For 13 crystals that contain selenium, the elastic constant C33, elastic constant C13, density and transverse speed of sound were calculated with PET-OMat-S using UPET 0.3.1 and are given below.

```
crystal     structure  C33 (GPa)  C13 (GPa)  density (g/cm³)  transverse speed of sound (km/s)
VGaCu2Se4         I-4       80.1         54              5.2                               1.9
Hg2SeS           R-3m       86.9         45              9.2                               1.5
BeAg2SnSe4        I-4       59.4         42              5.4                               1.8
Zn3Hg5SeS7       P3m1      102.0         38              6.3                               1.8
ZnCd5Se4S2       P3m1       85.1         33              5.1                               1.9
Cd4Se3S          P3m1       77.0         32              5.2                               1.7
ZnHgSe2          P3m1       90.4         31              6.5                               1.7
InHgPSe           R3m       97.7         31              6.2                               1.9
Cd7Te5Se2         R3m       63.9         24              5.4                               1.6
LiAsSe2          R-3m       68.7         21              4.8                               2.4
KLiSe          P4/nmm       35.3         16              2.8                               2.3
SnPb2SeS2      I4/mmm      119.1         14              6.8                               1.8
RbLiSe         P4/nmm       30.2         14              3.5                               2.0
```

Of the crystals listed, Hg2SeS has the highest density (9.2 g/cm³) and KLiSe the lowest (2.8 g/cm³). Crystals with a higher elastic constant C33 mostly have a higher density as well. ZnCd5Se4S2 does not follow this tendency: its elastic constant C33 is higher than that of BeAg2SnSe4 (85.1 GPa compared with 59.4 GPa), yet its density is lower (5.1 g/cm³ compared with 5.4 g/cm³).